For 6 crystals of space group P-6m2 that contain nitrogen, the volume per atom, density and band gap were calculated with r2SCAN+D4 in the unnamed code and are given in the table.

<table>
<tr><th>crystal</th><th>volume per atom (Å³)</th><th>density (g/cm³)</th><th>band gap (eV)</th></tr>
<tr><td>AlB2N3</td><td>11.04</td><td>2.27</td><td>0.00</td></tr>
<tr><td>GaBAsN</td><td>17.52</td><td>4.02</td><td>0.30</td></tr>
<tr><td>Ga2PN</td><td>17.53</td><td>4.37</td><td>0.00</td></tr>
<tr><td>GaBSbN</td><td>19.04</td><td>4.72</td><td>0.00</td></tr>
<tr><td>GaBPN</td><td>16.51</td><td>3.16</td><td>0.40</td></tr>
<tr><td>B2PN</td><td>13.35</td><td>2.07</td><td>0.56</td></tr>
</table>

Volume per atom and density tend to rise together in this table. B2PN and AlB2N3 do not fit. The volume per atom is larger for B2PN (13.35 Å³ against 11.04 Å³), while the density of B2PN is lower (2.07 g/cm³ against 2.27 g/cm³). Density equals mean atomic mass over volume per atom. In units of u and Å³ this ratio must be multiplied by 1.6605 to give g/cm³. Of all entries, GaBSbN has the largest volume per atom, at 19.04 Å³, and AlB2N3 the smallest, at 11.04 Å³. Volume per atom grows steadily down the group: GaBPN 16.51 Å³, GaBAsN 17.52 Å³, GaBSbN 19.04 Å³.